Table of minimum direct gap and effective electron mass for crystals that contain zirconium

The following table gathers 7 crystals that contain zirconium, together with their minimum direct gap and effective electron mass as calculated at the PBE level in GPAW 26.7.0. The crystal structures used here had been relaxed beforehand with PBEsol. Unlike the other columns, the mean atomic mass was not calculated but simply follows from the formula of each crystal.

| crystal | structure | minimum direct gap (eV) | electron mass (mₑ) | mean atomic mass (u) |
|---|---|---|---|---|
| Li2ZrMoO6 | R3 | 3.1 | 2.8 | 30 |
| SrZrAl2O6 | R32 | 3.6 | 1.4 | 33 |
| ZrGeO4 | Pmn2_1 | 1.8 | 0.4 | 38 |
| ZrHfGe2O8 | I-4 | 4.2 | 0.9 | 45 |
| BaCaZr2O6 | Amm2 | 3.7 | 0.8 | 46 |
| Zr4HfO10 | I4/m | 3.6 | 0.8 | 47 |
| Sr2ZrPbO6 | P4mm | 1.4 | 0.3 | 57 |

On the whole, the mean atomic mass falls as the effective electron mass rises: where the effective electron mass is larger, the mean atomic mass is usually lower. Not every pair follows the trend. Compare BaCaZr2O6 and ZrGeO4: the effective electron mass is 0.8 mₑ for BaCaZr2O6 and 0.4 mₑ for ZrGeO4, while the mean atomic mass is 46 u and 38 u, so here the mean atomic mass is higher for the crystal whose effective electron mass is larger. The effective electron mass is largest for Li2ZrMoO6, at 2.8 mₑ, and smallest for Sr2ZrPbO6, at 0.3 mₑ.